Summary of mean nearest-neighbour distance and surface energy for films that contain barium

The mean nearest-neighbour distance and surface energy of 9 films that contain barium were calculated with UPET 0.3.1 at the PET-OMat-S level and are collected in the table.

| crystal | crystal structure | film | mean nearest-neighbour distance (Å) | surface energy (J/m²) |
|---|---|---|---|---|
| BaRu2As2(101) | I4/mmm | 11.8 Å | 2.62 | 1.1 |
| BaFe2AsP(100) | I4mm | 7.7 Å | 2.46 | 1.1 |
| BaSrTiSnO6(100) | I-4 | 5.7 Å | 2.04 | 0.7 |
| Ba2ZnMoO6(110) | Fm-3m | 11.6 Å | 2.11 | 0.7 |
| BaNi2As2(100) | I4/mmm | 6.1 Å | 2.52 | 0.6 |
| BaMg2Sb2(10-11) | P-3m1 | 11.2 Å | 2.95 | 0.6 |
| BaNiCuAs2(100) | I-4m2 | 4.2 Å | 2.49 | 0.5 |
| BaZn2P2(100) | I4/mmm | 4.0 Å | 2.51 | 0.5 |
| BaMoS4(001) | I4_1/a | 16.2 Å | 2.37 | 0.1 |

Of these crystals, BaMg2Sb2(10-11) has the largest mean nearest-neighbour distance, at 2.95 Å, whilst BaSrTiSnO6(100) has the smallest mean nearest-neighbour distance, at 2.04 Å. Knowing the mean nearest-neighbour distance of a crystal here says little about its surface energy.